For 7 crystals with the cubic perovskite structure, the degrees of spin polarisation near the Fermi level were calculated with LDA using FLEUR, and the results are given in the table. The geometries used here had been obtained beforehand by relaxation with PBEsol. The mean atomic mass is not a result of the calculations but follows directly from the chemical formula.

\begin{tabular}{lrr}
\hline
crystal & mean atomic mass (u) & degree of spin polarisation (\%) \\
\hline
ScFeS3 & 39.4 & 68.3 \\
CeVO3 & 47.8 & 69.1 \\
SrFeO3 & 38.3 & 32.5 \\
NdGaO3 & 52.4 & 100.0 \\
SrRuO3 & 47.3 & 10.7 \\
SrVO3 & 37.3 & 4.3 \\
CeGaO3 & 51.6 & 100.0 \\
\hline
\end{tabular}

A broad positive relation between mean atomic mass and degree of spin polarisation near the Fermi level is seen: the crystals with a higher mean atomic mass mostly show a higher degree of spin polarisation near the Fermi level. Counter to the trend, SrRuO3 shows a degree of spin polarisation near the Fermi level of 10.7 %, which is lower than the 68.3 % found for ScFeS3, even though SrRuO3 has the higher mean atomic mass (47.3 u against 39.4 u). A mean degree of spin polarisation near the Fermi level of 15.8 % is obtained for the 3 crystals that contain strontium, and one of 84.3 % for the rest. For CeVO3 and SrRuO3, the mean atomic mass is almost identical (47.8 u against 47.3 u), whereas the degree of spin polarisation near the Fermi level differs clearly (69.1 % against 10.7 %).